**Effective electron mass and minimum direct gap across crystals of space group Cm**

Calculations with GLLB-SC in GPAW supplied the effective electron mass and minimum direct gap shown for the 16 crystals of space group Cm in this table. Atomic positions and cells were taken from a prior relaxation with r2SCAN. Mean atomic masses are listed for reference. They follow from the formulas rather than from the calculations.

```
crystal     mean atomic mass (u)  electron mass (mₑ)  minimum direct gap (eV)
Y2SiGeO7                      36                0.53                    8.029
Al3B5N8                       15                0.43                    5.576
ZrHf2TiO8                     52                1.62                    5.352
ZrHfTi2O8                     41                1.25                    5.226
ZrTi2GeO8                     32                1.54                    5.099
BaMgI2F2                      76                0.83                    4.990
CaMg2CdSe4                    65                0.24                    3.720
Cd5SnSeS5                     77                0.40                    2.705
Cd5PbS6                       80                0.33                    2.625
Mg3HgSe2S2                    62                0.21                    2.587
ZnCd5SeS5                     72                0.16                    2.179
Cd5PbSe4S2                    96                0.23                    2.115
Cd5HgS6                       80                0.14                    1.835
Cd2SeS                        84                0.13                    1.765
Zn4TeS3                       61                0.19                    1.721
Zn2BeHg3S6                    78                0.14                    1.439
```

Of the crystals in the table, ZrHf2TiO8 has the largest effective electron mass, at 1.62 mₑ, and Cd2SeS has the smallest, at 0.13 mₑ. On the whole, the minimum direct gap follows the effective electron mass. Where the effective electron mass is larger, the minimum direct gap is usually larger too.

Among the crystals that break the pattern are ZrTi2GeO8 and Y2SiGeO7, where a larger effective electron mass for ZrTi2GeO8 (1.54 mₑ against 0.53 mₑ) goes with a smaller minimum direct gap (5.099 eV against 8.029 eV). A similar exception holds for ZrHfTi2O8 compared with Al3B5N8: with 1.25 mₑ against 0.43 mₑ, ZrHfTi2O8 has the larger effective electron mass, but its minimum direct gap is smaller, at 5.226 eV as opposed to 5.576 eV for Al3B5N8. The 3 crystals that contain zirconium have a mean effective electron mass of 1.47 mₑ, while the remaining ones average 0.30 mₑ. Whether every one of these crystals can be synthesised is not something these calculations reveal, and some are known only as hypothetical structures.